### Crystals with the zinc-blende structure: Fermi velocity and mean nearest-neighbour distance

The following table gives calculated values of Fermi velocity and mean nearest-neighbour distance for 7 crystals with the zinc-blende structure. All calculations used revTPSS and were run in VASP.

\begin{tabular}{lrr}
\hline
crystal & mean Fermi velocity (×10⁵ m/s) & mean nearest-neighbour distance (Å) \\
\hline
PtSi & 9.72 & 2.33 \\
NdO & 0.70 & 2.38 \\
GePb & 8.24 & 2.76 \\
NbN & 3.60 & 2.07 \\
PtGe & 9.61 & 2.41 \\
ZrTe & 2.46 & 2.80 \\
CuSe & 5.36 & 2.35 \\
\hline
\end{tabular}

The mean nearest-neighbour distance is largest for ZrTe and smallest for NbN, at 2.80 Å and 2.07 Å respectively. Knowing the Fermi velocity of a crystal in this table says little about its mean nearest-neighbour distance.